The table below lists the band gap, density and formation energy of 8 crystals that contain barium, all calculated at the PBE level with the unnamed code. It is usual for PBE to underestimate band gaps relative to measurement. These results do not show that all of the crystals can be made. Some of them have so far been described only on paper.

| crystal | band gap (eV) | density (g/cm³) | formation energy (eV/atom) |
|---|---|---|---|
| Ba2NbPbO6 (Amm2) | 0.000 | 6.583 | -2.357 |
| Ba2VBiO6 (P4/mmm) | 0.000 | 6.869 | -2.169 |
| BaCaRu2O6 (Fm-3m) | 0.000 | 6.261 | -1.690 |
| BaSrAg4As4 (I4_1/amd) | 0.000 | 6.795 | -0.478 |
| Ba2GaPO6 (Pmm2) | 0.308 | 5.607 | -2.273 |
| Ba3BAsO3 (P6_3/mmc) | 1.541 | 4.840 | -2.300 |
| Ba3Ti2SnO9 (Cmmm) | 2.288 | 6.317 | -2.782 |
| BaS (P6_3/mmc) | 2.560 | 3.513 | -2.036 |

There is a general tendency for the density to be lower in those crystals whose band gap is larger. Compare Ba3Ti2SnO9 with Ba2GaPO6. With 2.288 eV against 0.308 eV, Ba3Ti2SnO9 has a larger band gap, yet its density of 6.317 g/cm³ is higher than the 5.607 g/cm³ of Ba2GaPO6. No crystal in the table exceeds Ba2VBiO6 in density (6.869 g/cm³), and none falls below BaS (3.513 g/cm³).